## Calculated volume per atom and bulk modulus of crystals that contain aluminium

We calculate the volume per atom and bulk modulus of 21 crystals that contain aluminium with PET-MAD-S 1.6 in UPET 0.3.1, and the following table reports the results. The column of mean atomic masses follows from the formulas and owes nothing to the calculations.

```
crystal        structure  volume per atom (Å³)  mean atomic mass (u)  bulk modulus (GPa)
AlRuN2              R-3m                   9.0                    39               276.5
Al2GaB3N6           P31m                   8.3                    20               265.8
Sc2AlInN4           Pmmm                  10.9                    36               203.2
AlCo           CsCl type                  11.2                    43               161.0
Al2CuPt             P3m1                  14.5                    78               123.7
ZrAlAg              Imma                  18.0                    75               109.6
ZnAl4Cu             I422                  15.0                    39               103.1
AlGa5As3PN2           Pm                  18.1                    55                90.1
AlGa2In3As3N3       P3m1                  18.9                    65                88.8
Al4Ga4SbP7            Pm                  21.3                    45                74.8
Al2Ga4SbAs5           Pm                  23.9                    69                61.4
Al2GaSb2As         I-4m2                  27.0                    74                55.5
Al2Ga2Sb3As         P3m1                  27.5                    79                55.0
AlIn2Sb3           P-3m1                  26.5                   104                54.2
Sc2AlGaS6             Cm                  20.4                    38                44.1
AlGa3Bi4           P-43m                  32.2                   134                41.0
Ba3Sr2Al9            R3m                  27.0                    59                39.4
Sr4AlIn3Sn4         P3m1                  30.9                   100                37.3
AlGaHgSe4            I-4                  26.2                    88                36.9
Li2AlTl          Heusler                  17.7                    61                35.6
ScAlGaInS6            Cm                  22.4                    45                34.8
```

The table shows a general tendency for the volume per atom to drop as the bulk modulus grows. One exception concerns Al2GaSb2As and Li2AlTl: Al2GaSb2As has the higher bulk modulus, 55.5 GPa compared with 35.6 GPa, but its volume per atom, 27.0 Å³, is larger than the 17.7 Å³ of Li2AlTl. If we separate the 5 crystals that contain nitrogen from the rest, their mean bulk modulus is 184.9 GPa, against 66.7 GPa for the remainder.